### The density and volume per atom of crystals that contain indium compared

The density and volume per atom of 13 crystals that contain indium were calculated with SevenNet-0 in SevenNet 0.13.0, and the results are collected in the following table. The mean atomic mass is simply obtained from the formula of each crystal, not from the calculations.

| crystal | structure | mean atomic mass (u) | density (g/cm³) | volume per atom (Å³) |
|---|---|---|---|---|
| InAgAuPd | P3m1 | 131.52 | 10.27 | 21.27 |
| Sc2InBiN4 | P4/mmm | 58.72 | 7.35 | 13.27 |
| In2AsN | R3m | 79.64 | 5.96 | 22.18 |
| AlInGeSnO6 | R3 | 42.91 | 5.95 | 11.98 |
| Sc3InN4 | Cmmm | 38.21 | 5.38 | 11.80 |
| In5Sb3As2 | I-4m2 | 108.92 | 5.37 | 33.66 |
| ScAlIn2N4 | P3m1 | 44.70 | 5.18 | 14.33 |
| Mg2AlGaIn2O8 | Pm | 35.92 | 5.06 | 11.79 |
| Ga2In2As3P | R3m | 78.10 | 5.02 | 25.81 |
| Ga2In2As3P | Cm | 78.10 | 5.02 | 25.85 |
| InP | zinc blende | 72.90 | 4.58 | 26.43 |
| Al2InBAs4 | Pm | 59.91 | 4.51 | 22.04 |
| Al3GaIn2P3N3 | Cm | 42.94 | 4.16 | 17.12 |

As a rule, though not without exceptions, a higher mean atomic mass goes together with a larger volume per atom in this table. A case that runs against it is InAgAuPd, whose mean atomic mass of 131.52 u exceeds the 72.90 u of InP, while its volume per atom of 21.27 Å³ is smaller than the value for InP, 26.43 Å³.

We should add that calculations like these do not establish that all of the crystals can be made. Some of them exist only on paper.